Crystals of space group C2/m: formation energy and band gap

I ran PBEsol calculations in the unnamed code for 12 crystals of space group C2/m, and the table collects their formation energy and band gap. The mean atomic mass column comes from the chemical formula alone.

\begin{tabular}{lrrr}
\hline
crystal & formation energy (eV/atom) & band gap (eV) & mean atomic mass (u) \\
\hline
Mg2C3 & 0.20 & 1.7 & 16.93 \\
ScAlIn2O6 & -2.39 & 1.6 & 39.76 \\
La2ScAlO6 & -3.49 & 4.0 & 44.58 \\
La2ScGaO6 & -3.18 & 4.1 & 48.85 \\
Mg2Ge3 & -0.03 & 0.0 & 53.30 \\
La2ScInO6 & -3.07 & 4.2 & 53.36 \\
WMo7N8 & -0.56 & 0.0 & 60.47 \\
Pb2SO5 & -1.45 & 3.1 & 65.81 \\
W5Mo3N8 & -0.47 & 0.0 & 82.44 \\
Pb2TeSe & -0.44 & 0.4 & 155.24 \\
Ta6Nb & 0.00 & 0.0 & 168.37 \\
Hf2Ta3 & 0.11 & 0.0 & 179.97 \\
\hline
\end{tabular}

Sorting by band gap puts the crystals roughly, but not exactly, in order of falling formation energy. One exception is Mg2C3: its band gap is larger than that of WMo7N8 (1.7 eV against 0.0 eV), yet its formation energy is higher (0.20 eV/atom against -0.56 eV/atom). Averaged over the 3 crystals that contain lanthanum, the band gap is 4.1 eV, against 0.8 eV for the rest.